### Calculated mean nearest-neighbour distance and density of states near the Fermi level for crystals that contain oxygen

For 12 crystals that contain oxygen, the mean nearest-neighbour distance and density of states near the Fermi level given here come from optB88-vdW calculations run in SIESTA. Values of mean atomic mass come from the chemical formula rather than from the calculations.

| crystal | mean nearest-neighbour distance (Å) | DOS within 0.2 eV of the Fermi level (states/eV per atom) | mean atomic mass (u) |
|---|---|---|---|
| CdO (rock salt) | 2.380 | 0.04 | 64.2 |
| Ga2CO (P3m1) | 2.001 | 0.14 | 41.9 |
| LiNb2O5 (Cmmm) | 2.082 | 0.21 | 34.1 |
| OsTcO6 (P4/mmm) | 1.880 | 0.32 | 47.9 |
| SrNb2PbO6 (P4/mmm) | 2.199 | 0.32 | 57.7 |
| CdCu2SnO4 (I4mm) | 2.087 | 0.39 | 52.8 |
| TaPbO3 (cubic perovskite) | 2.207 | 0.43 | 87.2 |
| RuO2 (rutile) | 1.956 | 0.55 | 44.4 |
| CuO (P4_2/mmc) | 1.959 | 0.55 | 39.8 |
| CaIrO3 (Cmcm) | 2.087 | 0.63 | 56.1 |
| RhO2 (rutile) | 1.966 | 0.66 | 45.0 |
| Ni2SeSO (P-6m2) | 2.234 | 0.79 | 48.9 |

CdO has the largest mean nearest-neighbour distance in the table (2.380 Å), and OsTcO6 has the smallest mean nearest-neighbour distance (1.880 Å). Where the mean nearest-neighbour distance is larger, the mean atomic mass is mostly higher too.

LiNb2O5 and OsTcO6 go against this tendency: LiNb2O5 has the larger mean nearest-neighbour distance (2.082 Å against 1.880 Å), yet its mean atomic mass is lower (34.1 u against 47.9 u). LiNb2O5 and CaIrO3 have nearly the same mean nearest-neighbour distance (2.082 Å and 2.087 Å) but clearly different mean atomic masses (34.1 u and 56.1 u).